# Mean nearest-neighbour distance, longitudinal speed of sound and elastic constant C11 for a set of crystals that contain hafnium

Table 1 lists the mean nearest-neighbour distance, longitudinal speed of sound and elastic constant C11 of 15 crystals that contain hafnium, calculated at the r2SCAN level with the unnamed code. Unlike the other columns, the mean atomic mass is obtained from the formula rather than from the calculations.

| crystal | structure | mean atomic mass (u) | mean nearest-neighbour distance (Å) | longitudinal speed of sound (km/s) | C11 (GPa) |
|---|---|---|---|---|---|
| HfVMoC2 | R3m | 69.88 | 2.127 | 6.652 | 444 |
| HfNbSi | P3m1 | 99.83 | 2.565 | 4.734 | 196 |
| Hf2CO | P-3m1 | 96.25 | 2.271 | 5.449 | 454 |
| KLaHfO4 | P4/nmm | 60.07 | 2.168 | 4.973 | 184 |
| HfNbB4 | P6/mmm | 52.44 | 2.026 | 8.041 | 611 |
| ZrHf2C2N | P-3m1 | 81.04 | 2.287 | 6.829 | 509 |
| HfNbC2 | P4/mmm | 73.85 | 2.274 | 7.353 | 540 |
| Hf2TaC2N | P-3m1 | 95.99 | 2.258 | 6.358 | 538 |
| Zr2HfTiN4 | P4/mmm | 58.10 | 2.251 | 7.665 | 588 |
| ZrHfGe2O8 | I-4 | 45.25 | 1.832 | 7.141 | 432 |
| Hf2Ni3S2 | R-3m | 85.31 | 2.339 | 4.866 | 206 |
| CaMgHf2P4 | P4/mmm | 68.16 | 2.667 | 5.741 | 227 |
| HfZn2Ge | P4/mmm | 95.47 | 2.783 | 4.444 | 205 |
| Zr3HfN4 | I4/mmm | 63.52 | 2.271 | 7.393 | 571 |
| HfAl2W3C2 | P3m1 | 101.00 | 2.296 | 5.534 | 344 |

At 611 GPa, the elastic constant C11 of HfNbB4 is the highest in the table. That of KLaHfO4, 184 GPa, is the lowest. There is a clear tendency for the elastic constant C11 to be higher in crystals whose longitudinal speed of sound is higher. For ZrHfGe2O8 and Hf2TaC2N, the trend does not hold: the longitudinal speed of sound is 7.141 km/s for ZrHfGe2O8 and 6.358 km/s for Hf2TaC2N, whereas the elastic constant C11 is 432 GPa and 538 GPa, respectively, so the elastic constant C11 of ZrHfGe2O8 is lower. Separating the 4 crystals that contain nitrogen from the rest gives mean elastic constants C11 of 552 GPa and 349 GPa, respectively.